The 13 arsenic-doped crystals in the table are listed with their change in volume per atom, distance to the site's neighbours and density of states near the Fermi level. These were obtained from calculations with PBEsol in the unnamed plane-wave code.

\begin{tabular}{lrrrrr}
\hline
crystal & crystal structure & defect & change in volume (\%) & mean distance to neighbours (Å) & DOS within 0.4 eV of the Fermi level (states/eV per atom) \\
\hline
In4Te3 & R-3m & As-doped, cell of 28 atoms & -0.661 & 2.986 & 0.402 \\
TiFe4Si3 & P4/mmm & As-doped, cell of 32 atoms & 0.835 & 2.383 & 0.598 \\
Si5Ge3C2 & Cm & As-doped, cell of 30 atoms & -0.268 & 2.354 & 0.136 \\
Sn & I4/mmm & As-doped, cell of 32 atoms & 0.240 & 3.597 & 0.494 \\
MoN & WC type & As-doped, cell of 36 atoms & 3.788 & 2.376 & 0.522 \\
V3Ge & Pm-3n & As-doped, cell of 32 atoms & -0.234 & 2.617 & 1.234 \\
NiSi & P2\_13 & As-doped, cell of 32 atoms & 1.494 & 2.502 & 0.363 \\
WP2 & C2/m & As-doped, cell of 36 atoms & 0.615 & 2.668 & 0.304 \\
Si2GeC & P3m1 & As-doped, cell of 36 atoms & 0.106 & 2.324 & 0.243 \\
Si7Sn & P3m1 & As-doped, cell of 32 atoms & 0.412 & 2.455 & 0.149 \\
Ni3IrSi4 & Pm & As-doped, cell of 32 atoms & 0.827 & 2.490 & 0.302 \\
Ti3C2F & P-4m2 & As-doped, cell of 24 atoms & 4.247 & 2.450 & 0.673 \\
Cd4SeS3 & R-3m & As-doped, cell of 32 atoms & 0.694 & 2.741 & 0.208 \\
\hline
\end{tabular}

- In this table, the distance to the site's neighbours and the change in volume per atom show no clear relation.
- Of the crystals in the table, 6 contain silicon. Their mean distance to the site's neighbours is 2.418 Å, against 2.776 Å for the remaining ones.
- The distance to the site's neighbours ranges from 2.324 Å for As-doped Si2GeC to 3.597 Å for As-doped Sn.